This table summarizes band gap and volume per atom of 8 crystals of space group P2_1/c, as computed at the PBEsol level with CP2K 2026.2. As is common for PBEsol, the calculated band gaps are usually smaller than measured ones.

| crystal | band gap (eV) | volume per atom (Å³) |
|---|---|---|
| RhSi | 0.000 | 13.2 |
| Ca2GeO4 | 3.777 | 14.3 |
| CaBiO3 | 0.683 | 14.8 |
| SrBiO3 | 0.330 | 15.9 |
| BaBiO3 | 0.000 | 17.1 |
| WSe3 | 0.000 | 22.8 |
| ZrSe2 | 0.206 | 22.8 |
| KSb | 0.608 | 38.4 |

No clear relation between volume per atom and band gap is apparent in this table. Band gap decreases monotonically along CaBiO3 0.683 eV, SrBiO3 0.330 eV, BaBiO3 0.000 eV, where a single element moves down its group.